## Table: effective electron mass and mean nearest-neighbour distance for crystals that contain silver

For 9 crystals that contain silver, the effective electron mass and mean nearest-neighbour distance were computed with r2SCAN+D3(BJ) in the unnamed code. The table shows them.

| crystal | electron mass (mₑ) | mean nearest-neighbour distance (Å) |
|---|---|---|
| AlAgO2 (R-3m) | 0.519 | 1.9586 |
| VAgO3 (Fd-3m) | 0.613 | 1.9841 |
| AgNbO3 (Fd-3m) | 0.463 | 2.1014 |
| GaAg2BS4 (I-4) | 0.220 | 2.1290 |
| Mg2AlAgS4 (I-42m) | 0.263 | 2.3343 |
| Ag5PS4I2 (Amm2) | 0.226 | 2.3792 |
| LiGa2AgSe4 (I-4) | 0.181 | 2.4494 |
| Ag2SnSeS2 (Cmc2_1) | 0.092 | 2.4554 |
| AgHgAsTe3 (Cc) | 0.339 | 2.6746 |

On the whole, the effective electron mass is smaller where the mean nearest-neighbour distance is larger. Compare AgHgAsTe3 with GaAg2BS4: mean nearest-neighbour distance 2.6746 Å against 2.1290 Å, effective electron mass 0.339 mₑ against 0.220 mₑ. The mean nearest-neighbour distance of AgHgAsTe3 is larger, and still its effective electron mass is larger.